### Computed bulk modulus, Poisson's ratio, density of states near the Fermi level and mean nearest-neighbour distance for crystals that contain tungsten

All bulk modulus, Poisson's ratio, density of states near the Fermi level and mean nearest-neighbour distance values for the 13 crystals that contain tungsten below were calculated in the unnamed code at the r2SCAN level.

| crystal | structure | bulk modulus (GPa) | Poisson's ratio | DOS within 0.2 eV of the Fermi level (states/eV per atom) | mean nearest-neighbour distance (Å) |
|---|---|---|---|---|---|
| TaNbRuW | F-43m | 257.24 | 0.299 | 0.4 | 2.7561 |
| TaW7 | Im-3m | 305.04 | 0.291 | 0.4 | 2.7556 |
| AgIrWMo | Pmm2 | 270.68 | 0.311 | 0.7 | 2.7548 |
| TaAlWMo | F-43m | 223.41 | 0.416 | 1.0 | 2.7503 |
| NbW4 | R-3m | 289.08 | 0.297 | 0.4 | 2.7502 |
| WMo3 | P2/m | 283.71 | 0.294 | 0.5 | 2.7290 |
| CuIrWMo | Pmm2 | 290.08 | 0.330 | 0.6 | 2.6879 |
| Cs2WCl6 | Fm-3m | 12.43 | 0.285 | 1.4 | 2.6622 |
| TiAlW2 | P4/mmm | 189.69 | 0.297 | 0.6 | 2.6586 |
| Ru2W | P-3m1 | 308.00 | 0.354 | 0.9 | 2.5987 |
| TaWMoAs3 | P3m1 | 196.25 | 0.258 | 0.5 | 2.5629 |
| W2SiC | P4/mmm | 258.03 | 0.346 | 0.5 | 2.3451 |
| LaWO4 | Cmmm | 174.12 | 0.365 | 0.4 | 2.0253 |

Of all the crystals in the table, TaAlWMo shows the highest Poisson's ratio (0.416) and TaWMoAs3 the lowest (0.258). No evident connection between the mean nearest-neighbour distance and the Poisson's ratio emerges from these data. Although the mean nearest-neighbour distance of TaW7 (2.7556 Å) is almost equal to that of TaAlWMo (2.7503 Å), their Poisson's ratios differ markedly, at 0.291 and 0.416.